**Data brief: maximum shift of a host atom and gap between filled and empty levels of point defects in crystals that contain bismuth**

The maximum shift of a host atom and gap between filled and empty levels of 13 point defects in crystals that contain bismuth were computed at the PBE level with VASP 6.6.1. The table below gives the results.

\begin{tabular}{lrrrr}
\hline
crystal & crystal structure & defect & max. shift of a host atom (Å) & gap between filled and empty levels (eV) \\
\hline
Bi2Te2S & – & Te vacancy, sheet, cell of 34 atoms & 0.370 & 0.78 \\
Li2NbBiO6 & R3 & Bi interstitial, cell of 41 atoms & 3.321 & 0.14 \\
BiSbTe2Se & – & Sb vacancy (next to 1 Se and 5 Te), sheet, cell of 19 atoms & 1.368 & 0.00 \\
NaLaBiI & P4/mmm & I vacancy, cell of 31 atoms & 0.112 & 0.00 \\
InBi2SbTe6 & – & Te vacancy (next to 1 Bi and 2 Sb), sheet, cell of 19 atoms & 0.566 & 0.17 \\
BiSb3Te3S3 & – & S vacancy (next to 1 Bi and 2 Sb), sheet, cell of 19 atoms & 0.139 & 0.18 \\
TlBiS2 & R-3m & S vacancy, cell of 27 atoms & 0.131 & 0.64 \\
LiTi2BiO6 & Pmm2 & O vacancy (next to 2 Ti), cell of 29 atoms & 0.400 & 1.19 \\
AlFeBi2O6 & R3 & Bi vacancy (site 1 of 2), cell of 29 atoms & 0.354 & 0.00 \\
Ga3BiP2 & I-4m2 & Ga vacancy (next to 2 Bi and 2 P), cell of 29 atoms & 0.484 & 0.00 \\
Sc2AlBiO6 & R3 & Sc vacancy (site 1 of 2), cell of 39 atoms & 0.593 & 0.00 \\
Sc2FeBiO6 & R3 & Bi interstitial, cell of 41 atoms & 3.810 & 0.06 \\
YPtBi & half-Heusler & Pt-on-Y antisite, cell of 24 atoms & 0.072 & 0.00 \\
\hline
\end{tabular}

The mean gap between filled and empty levels was 0.53 eV for the 3 crystals that contain sulfur and 0.16 eV for all other entries. Across the entries, the maximum shift of a host atom and the gap between filled and empty levels varied without a clear pattern between them.